**Table of lattice parameter c, elastic constant C11 and density of states near the Fermi level for crystals of space group P4/mmm**

This data set holds 6 crystals of space group P4/mmm with their lattice parameter c, elastic constant C11 and density of states near the Fermi level, all calculated with rVV10 using the unnamed code.

| crystal | c (Å) | C11 (GPa) | DOS within 0.2 eV of the Fermi level (states/eV per atom) |
|---|---|---|---|
| CdPbS2 | 5.80 | 97.06 | 0.1 |
| CdSnS2 | 5.71 | 98.09 | 0.2 |
| CdGeS2 | 5.51 | 115.15 | 0.1 |
| YInP2 | 5.78 | 131.98 | 0.4 |
| TiInP2 | 5.57 | 183.80 | 0.6 |
| Ba2TiRuO6 | 8.13 | 266.86 | 0.4 |

A higher elastic constant C11 tended to go with a higher density of states near the Fermi level in this table. CdGeS2 and CdSnS2 did not fit this. The elastic constant C11 of CdGeS2 was higher (115.15 GPa against 98.09 GPa), but its density of states near the Fermi level, 0.1 states/eV per atom, was lower than the 0.2 states/eV per atom of CdSnS2. Ba2TiRuO6 came out with the highest elastic constant C11 (266.86 GPa), while CdPbS2 had the lowest (97.06 GPa).